# The Fermi velocity, formation energy and density of states near the Fermi level of crystals of space group P3m1

Using GPAW with LDA, the Fermi velocity, formation energy and density of states near the Fermi level were calculated for each of 8 crystals of space group P3m1, and the table records the results.

```json
[
  {"crystal": "Ge2PbC", "mean Fermi velocity (×10⁵ m/s)": 7.10, "formation energy (eV/atom)": 0.560, "DOS within 0.2 eV of the Fermi level (states/eV per atom)": 0.469},
  {"crystal": "GaBSbAs", "mean Fermi velocity (×10⁵ m/s)": 8.45, "formation energy (eV/atom)": 0.238, "DOS within 0.2 eV of the Fermi level (states/eV per atom)": 0.397},
  {"crystal": "MnFePt", "mean Fermi velocity (×10⁵ m/s)": 3.29, "formation energy (eV/atom)": 0.013, "DOS within 0.2 eV of the Fermi level (states/eV per atom)": 1.274},
  {"crystal": "AlCuAg", "mean Fermi velocity (×10⁵ m/s)": 9.26, "formation energy (eV/atom)": -0.038, "DOS within 0.2 eV of the Fermi level (states/eV per atom)": 0.297},
  {"crystal": "ZnGaNiBi", "mean Fermi velocity (×10⁵ m/s)": 8.23, "formation energy (eV/atom)": -0.082, "DOS within 0.2 eV of the Fermi level (states/eV per atom)": 0.367},
  {"crystal": "ScCoTeSe", "mean Fermi velocity (×10⁵ m/s)": 2.98, "formation energy (eV/atom)": -0.849, "DOS within 0.2 eV of the Fermi level (states/eV per atom)": 0.767},
  {"crystal": "TiMoCN", "mean Fermi velocity (×10⁵ m/s)": 3.15, "formation energy (eV/atom)": -0.960, "DOS within 0.2 eV of the Fermi level (states/eV per atom)": 0.493},
  {"crystal": "HfMoCO", "mean Fermi velocity (×10⁵ m/s)": 2.46, "formation energy (eV/atom)": -1.182, "DOS within 0.2 eV of the Fermi level (states/eV per atom)": 0.391}
]
```

The formation energy was highest for Ge2PbC and lowest for HfMoCO, with values of 0.560 eV/atom and −1.182 eV/atom. The table showed a tendency for the formation energy to be higher in crystals whose Fermi velocity was higher. One exception was AlCuAg. Its Fermi velocity of 9.26 ×10⁵ m/s was higher than the 7.10 ×10⁵ m/s of Ge2PbC, but its formation energy of −0.038 eV/atom was lower than the 0.560 eV/atom of Ge2PbC. The comparison of ZnGaNiBi and MnFePt gave a further exception. For ZnGaNiBi the Fermi velocity came out higher, at 8.23 ×10⁵ m/s against 3.29 ×10⁵ m/s, and the formation energy came out lower, at −0.082 eV/atom against 0.013 eV/atom. Whether all of these crystals can actually be made was not settled by the calculations, and some of them exist only on paper.